### Computed minimum optical phonon frequency and density for a set of crystals that contain germanium

The table lists 14 crystals that contain germanium with their minimum optical phonon frequency and density, calculated with PET-OMat-S in UPET 0.3.1.

\begin{tabular}{lrrr}
\hline
crystal & structure & min. optical phonon at Γ (cm⁻¹) & density (g/cm³) \\
\hline
LaNi2GeSn & I4mm & -25.45 & 7.7 \\
Ru6SiGe2 & P-6 & 59.12 & 10.1 \\
PdGe & Pnma & 83.53 & 8.9 \\
Ge5SnN8 & I-4 & 106.54 & 5.7 \\
RbNaGeAs2 & Ima2 & 11.84 & 3.3 \\
LaCrGe2 & Cmcm & 46.18 & 6.4 \\
ZrNiSi2Ge2 & F222 & -65.06 & 6.1 \\
TiTaVGe3 & Imm2 & -59.19 & 8.0 \\
ZnSi2GeN4 & I-4 & 153.63 & 4.5 \\
Re6SiGeC2 & P4/mmm & -141.61 & 15.2 \\
Si4Ge3Sn5 & P3m1 & 29.22 & 4.6 \\
Sc2Ge2Te3Se2 & Cm & -59.40 & 5.2 \\
TaNiSi2Ge2 & F222 & -78.24 & 8.2 \\
In2GeS4 & I-4m2 & -134.25 & 4.6 \\
\hline
\end{tabular}

Of all entries, the density is highest for Re6SiGeC2, at 15.2 g/cm³, and lowest for RbNaGeAs2, at 3.3 g/cm³. The density does not follow the minimum optical phonon frequency in any clear way here.

Where a phonon frequency is given as negative in the table, an imaginary frequency is meant, and the structure cannot be taken as stable in this form. These results do not establish that every crystal listed can be made. Some have been described only on paper.